Net spin moment per atom and volume per atom of crystals that contain nickel

The table gives calculated values of the net spin moment per atom and volume per atom for 11 crystals that contain nickel. The calculations were done in VASP 6.6.1 with PBE.

```json
[
  {"crystal": "MnCoNiGe", "structure": "F-43m", "net moment per atom (μB)": 1.21, "volume per atom (Å³)": 12.10},
  {"crystal": "Fe2CoNi2Pt3", "structure": "R3m", "net moment per atom (μB)": 1.17, "volume per atom (Å³)": 13.26},
  {"crystal": "Co2NiIr", "structure": "P4/mmm", "net moment per atom (μB)": 1.01, "volume per atom (Å³)": 11.95},
  {"crystal": "MnFe2Ni7Ru2", "structure": "Pmmm", "net moment per atom (μB)": 0.95, "volume per atom (Å³)": 11.66},
  {"crystal": "Ca2LiNi7", "structure": "P-4m2", "net moment per atom (μB)": 0.23, "volume per atom (Å³)": 15.08},
  {"crystal": "CdNiSi2O6", "structure": "C2/c", "net moment per atom (μB)": 0.20, "volume per atom (Å³)": 11.47},
  {"crystal": "BaCo6Ni3As5", "structure": "P6_3/mmc", "net moment per atom (μB)": 0.09, "volume per atom (Å³)": 14.70},
  {"crystal": "Zr5NiPb3", "structure": "P6_3/mcm", "net moment per atom (μB)": 0.00, "volume per atom (Å³)": 21.99},
  {"crystal": "Zr10NiSnSb4", "structure": "I422", "net moment per atom (μB)": 0.00, "volume per atom (Å³)": 21.63},
  {"crystal": "Sc4Ni2Pt5Ge2", "structure": "Pbam", "net moment per atom (μB)": 0.00, "volume per atom (Å³)": 16.30},
  {"crystal": "Cs3Ga4Ni", "structure": "Pmmn", "net moment per atom (μB)": 0.00, "volume per atom (Å³)": 38.81}
]
```

MnFe2Ni7Ru2 and CdNiSi2O6 are almost equal in volume per atom, at 11.66 Å³ and 11.47 Å³, yet they differ clearly in net spin moment per atom, which is 0.95 μB for MnFe2Ni7Ru2 and 0.20 μB for CdNiSi2O6. The volume per atom and the net spin moment per atom tend to move in opposite directions, so a larger volume per atom usually comes with a smaller net spin moment per atom. An exception is Fe2CoNi2Pt3: its volume per atom is larger than that of CdNiSi2O6 (13.26 Å³ against 11.47 Å³), yet its net spin moment per atom is larger (1.17 μB against 0.20 μB). A further exception is MnCoNiGe. Its volume per atom is larger than that of MnFe2Ni7Ru2 (12.10 Å³ compared with 11.66 Å³), yet its net spin moment per atom (1.21 μB) is larger than that of MnFe2Ni7Ru2 (0.95 μB). The mean net spin moment per atom is 0.87 μB for the 4 crystals that contain cobalt and 0.20 μB for the others.

With PBE, the volumes usually come out a little larger than the measured values, so the densities are a little too low. Calculations of this kind say nothing about whether all of these crystals can be made, and a few of them are known only on paper.